Calculated mean nearest-neighbour distance and layer spacing for 17 sheets that contain tin follow. Method: PET-MAD-S 1.6+D3(BJ), program: UPET 0.3.1.

| crystal | form | mean nearest-neighbour distance (Å) | layer spacing (Å) |
|---|---|---|---|
| Sn4SeS7 | 2 layers | 2.5775 | 5.9743 |
| W2SnSe2S4 | 2 layers | 2.4613 | 6.2804 |
| PtSnS4 | 3 layers | 2.4250 | 5.4972 |
| TiSn2S6 | 2 layers | 2.4976 | 5.8572 |
| SnSe2 | 3 layers | 2.7116 | 6.1795 |
| SnS2 | 3 layers | 2.5710 | 5.9470 |
| HfSnS4 | 2 layers | 2.5533 | 5.9046 |
| SnPb3I8 | 2 layers | 3.2183 | 7.0494 |
| ZrSn3Se8 | 2 layers | 2.7055 | 6.1836 |
| Mg2SnBr6 | 2 layers | 2.7090 | 6.3424 |
| Sn2SeS3 | 4 layers | 2.5934 | 5.9941 |
| Sn2Se3S | 2 layers | 2.6493 | 6.1305 |
| Sn4Se5S3 | 3 layers | 2.6351 | 6.1004 |
| TiSn4S10 | 2 layers | 2.5242 | 5.8961 |
| HfSnSe4 | 2 layers | 2.6765 | 6.2273 |
| Sn3Se2S4 | 2 layers | 2.5907 | 6.0525 |
| SnF4 | 2 layers | 1.9464 | 3.9136 |

Layer spacing and mean nearest-neighbour distance tend to rise together: where layer spacing is larger, mean nearest-neighbour distance is usually larger. The tendency does not hold for W2SnSe2S4 and Sn2SeS3. Despite a larger layer spacing (6.2804 Å against 5.9941 Å), W2SnSe2S4 has a smaller mean nearest-neighbour distance, 2.4613 Å against 2.5934 Å.